# Results for crystals of two elements: density and volume per atom

The table lists the density and volume per atom of 14 crystals of two elements. All values were calculated with PBEsol in ABINIT.

```
crystal   structure  density (g/cm³)  volume per atom (Å³)
TiRh         P4/mmm             8.65                  14.5
MnIr         P4/mmm            16.42                  12.5
TiAl      CsCl type             3.96                  15.7
NiPt         P4/mmm            16.41                  12.8
RbCl      rock salt             2.85                  35.3
Ti2Ag        I4/mmm             6.78                  16.6
ZnS        wurtzite             4.21                  19.2
TiAl3          Pmm2             3.37                  15.9
CuF2         P4/mmm             3.71                  15.2
HgS          P3_221             8.27                  23.4
TaP          I4_1md            11.37                  15.5
NiTe2     CdI2 type             7.97                  21.8
TaRu         P4/mmm            15.15                  15.5
CrIr3    Cu3Au type            19.33                  13.5
```

The largest volume per atom in the table belongs to RbCl, with 35.3 Å³. The smallest belongs to MnIr, with 12.5 Å³. The table shows a tendency. A larger volume per atom usually comes with a lower density. An exception appears with HgS and CuF2. With 23.4 Å³, HgS has the larger volume per atom, while CuF2 has 15.2 Å³. The density of HgS, 8.27 g/cm³, is higher than the 3.71 g/cm³ of CuF2. HgS has the larger volume per atom of the two. It is nevertheless the denser one. Its atoms are heavier on average: 116 u against 34 u for CuF2. Density is mean atomic mass over volume per atom. The heavier atoms therefore explain the difference. A further counterexample is NiTe2 compared with TiAl. The volume per atom of NiTe2 is 21.8 Å³. The volume per atom of TiAl is 15.7 Å³. Even so, the density of NiTe2 is higher: 7.97 g/cm³ for NiTe2 against 3.96 g/cm³ for TiAl. Despite a larger volume per atom, NiTe2 has the higher density. This follows from its mean atomic mass of 105 u. The corresponding value for TiAl is 37 u. The mass ratio exceeds the volume ratio.